Calculations with rev-vdW-DF2 in VASP 6.6.1 supply the density of states near the Fermi level, energy above the bulk and mean nearest-neighbour distance of the 10 sheets that contain selenium gathered in the following table.

```
crystal             form  DOS within 0.2 eV of the Fermi level (states/eV per atom)  energy above the bulk (J/m²)  mean nearest-neighbour distance (Å)
TiSeS           4 layers                                                      0.230                          0.39                               2.4607
CdSnTeSe        3 layers                                                      0.145                          0.33                               2.7833
TiPtTeSe3   single layer                                                      0.273                          0.40                               2.5174
NbWSe4      single layer                                                      0.604                          0.41                               2.5570
Bi3Se4          2 layers                                                      0.368                          0.31                               2.9229
Pb3SeC          2 layers                                                      0.423                          0.48                               2.6668
GeTeSe          2 layers                                                      0.749                          0.43                               2.6871
Mn2TeSe         3 layers                                                      0.664                          0.42                               2.4226
MnNiSe2         2 layers                                                      0.526                          0.38                               2.3610
ReMo2Se3S3      2 layers                                                      0.624                          0.41                               2.4426
```

With 0.749 states/eV per atom, GeTeSe has the highest density of states near the Fermi level in the table, and CdSnTeSe has the lowest, at 0.145 states/eV per atom. Broadly, the energy above the bulk and the density of states near the Fermi level move in the same direction: the higher the one, the higher the other, with some exceptions. An exception appears with Pb3SeC and ReMo2Se3S3. Although Pb3SeC has the higher energy above the bulk (0.48 J/m² against 0.41 J/m²), its density of states near the Fermi level of 0.423 states/eV per atom is lower than the 0.624 states/eV per atom of ReMo2Se3S3.